**Calculated density and effective electron mass of crystals of space group Cm that contain sulfur**

For 14 crystals of space group Cm that contain sulfur, the table gives the density and effective electron mass as calculated with AM05. The calculations were run in SIESTA.

```
crystal       density (g/cm³)  electron mass (mₑ)
Ti4SN4O                 2.938               1.024
MgZrS3                  3.228               0.566
MnCdS2                  4.251               1.875
MgCd4HgS6               4.805               0.137
CuAg2TeS3Cl             4.871               0.421
MgCd4HgSeS5             4.952               0.126
Mg3Hg3SeS5              5.041               0.099
MgCd4HgSe3S3            5.216               0.100
Zn2CdHgS4               5.273               0.119
MgCd4HgSe4S2            5.337               0.091
Cd3TeSeS                5.386               0.073
Mg3Hg3Se5S              5.535               0.059
MnHgS2                  5.816               0.182
CdHgS2                  6.144               0.063
```

Across most of the table, the crystals with a larger effective electron mass are the ones with a lower density. One exception is MnHgS2 compared with Mg3Hg3SeS5: its effective electron mass is larger, 0.182 mₑ against 0.099 mₑ, but its density of 5.816 g/cm³ is higher than the 5.041 g/cm³ of Mg3Hg3SeS5. Taken together, the 9 crystals in the table that contain mercury have a mean density of 5.347 g/cm³. For the other crystals, the mean is 4.135 g/cm³.